Here are elastic constant C12, elastic constant C44 and Poisson's ratio of 10 crystals that contain strontium. Every number comes from a rev-vdW-DF2 calculation in CP2K.

| crystal | C12 (GPa) | C44 (GPa) | Poisson's ratio |
|---|---|---|---|
| CsSr4 (R-3m) | 5.82 | 3 | 0.257 |
| SrTe (rock salt) | 9.58 | 15 | 0.238 |
| Sr2Bi2Se5 (P-3m1) | 22.02 | 29 | 0.245 |
| SrAl2Te4 (I422) | 22.40 | 21 | 0.247 |
| SrSnO3 (cubic perovskite) | 68.13 | 85 | 0.225 |
| SrZrO3 (cubic perovskite) | 73.23 | 77 | 0.251 |
| SrHfO3 (cubic perovskite) | 76.69 | 90 | 0.238 |
| SrZrN2 (R-3m) | 77.97 | 103 | 0.205 |
| SrHfN2 (R-3m) | 78.08 | 109 | 0.199 |
| SrTaO3 (cubic perovskite) | 91.93 | 61 | 0.300 |

As a rule, elastic constant C44 and elastic constant C12 go up together here: a higher elastic constant C44 mostly comes with a higher elastic constant C12. SrHfO3 and SrTaO3 do not fit the tendency. The elastic constant C44 of SrHfO3 is higher (90 GPa against 61 GPa), while its elastic constant C12 is lower (76.69 GPa against 91.93 GPa). The elastic constant C44 of SrHfN2 is the highest in the set (109 GPa), and that of CsSr4 is the lowest (3 GPa).